Results for crystals of three elements: elastic constant C33 and elastic constant C13

Using LAMMPS at the EAM level, I obtained the elastic constant C33 and elastic constant C13 of 6 crystals of three elements, as listed below.

\begin{tabular}{lrrr}
\hline
crystal & structure & C33 (GPa) & C13 (GPa) \\
\hline
Co6WMo & P4/mmm & 214.8 & 164.87 \\
Fe2Ni5Pt & P4/mmm & 203.0 & 153.74 \\
TiCuW & P4/nmm & 186.8 & 114.53 \\
CoNiCu2 & P4mm & 177.6 & 111.72 \\
Al4CuPt & P4/mmm & 96.0 & 69.74 \\
Ti7Al4Ag3 & P4mm & 88.2 & 67.88 \\
\hline
\end{tabular}

The elastic constant C33 ranges from 88.2 GPa for Ti7Al4Ag3 up to 214.8 GPa for Co6WMo. If I list the crystals by elastic constant C13, their elastic constant C33 values come out in the same order, with no exception.